This table reports calculated distance to the site's neighbours, maximum atomic spin moment, change in volume per atom and maximum gap near the Fermi level for 7 point defects in crystals that contain sulfur. The calculations used r2SCAN in VASP.

| crystal | crystal structure | defect | mean distance to neighbours (Å) | max. spin moment of an atom (μB) | change in volume (%) | max. gap near the Fermi level (eV) |
|---|---|---|---|---|---|---|
| TlBS3 | P2_1/c | 12.5% Si | 3.14 | 0.2 | 0.45 | 1.0 |
| Mg2SeS | P3m1 | Bi-doped, cell of 32 atoms | 2.79 | 0.4 | 3.21 | 1.6 |
| MgS | rock salt | Sb-doped, cell of 54 atoms | 2.77 | 0.3 | 1.99 | 2.0 |
| ReSeS | F-43m | Br-doped, cell of 24 atoms | 2.54 | 0.3 | 1.01 | 0.3 |
| Cr2S3 | R-3 | As-doped, cell of 30 atoms | 2.52 | 3.0 | 0.29 | 0.3 |
| PtS | P4_2/mmc | Fe-doped, cell of 32 atoms | 2.29 | 2.1 | -0.34 | 0.4 |
| HfS2 | I-42d | 25% Al | 2.25 | 0.3 | -6.94 | 1.8 |

Bi-doped Mg2SeS has the largest change in volume per atom in the table (3.21 %), and HfS2 with 25% Al the smallest change in volume per atom (-6.94 %). The data show a tendency for the change in volume per atom to be larger in crystals whose distance to the site's neighbours is larger. TlBS3 with 12.5% Si and Sb-doped MgS depart from this tendency. TlBS3 with 12.5% Si has the larger distance to the site's neighbours (3.14 Å against 2.77 Å), yet its change in volume per atom (0.45 %) is smaller than that of Sb-doped MgS (1.99 %).